Calculated values only: band gaps of 11 crystals that contain silicon, obtained with ABINIT at the PBE level. Structures used here were first relaxed at the PBEsol level. Mean atomic mass follows from the chemical formula alone and is given for comparison.

| crystal | structure | mean atomic mass (u) | band gap (eV) |
|---|---|---|---|
| ScIrSi3 | I4mm | 64.3 | 0.00 |
| SiGe3O8 | Immm | 31.2 | 2.30 |
| Si3Ge3N8 | Pm | 29.6 | 3.33 |
| Si7Ge | Pmm2 | 33.7 | 0.52 |
| PtSi | zinc blende | 111.6 | 0.00 |
| TiVSi2 | P4/mmm | 38.7 | 0.00 |
| Hf3Si3N8 | Pm | 52.3 | 2.19 |
| WSi2 | P6/mmm | 80.0 | 0.00 |
| ZrSiO4 | I4_1/amd | 30.6 | 4.76 |
| Si3Ge2C | P3m1 | 40.3 | 0.00 |
| Si2Ge | P-3m1 | 42.9 | 0.40 |

A higher mean atomic mass tends to come with a smaller band gap in this set. Hf3Si3N8 and TiVSi2 go against this: Hf3Si3N8 has the higher mean atomic mass (52.3 u against 38.7 u), yet its band gap is larger, 2.19 eV against 0.00 eV.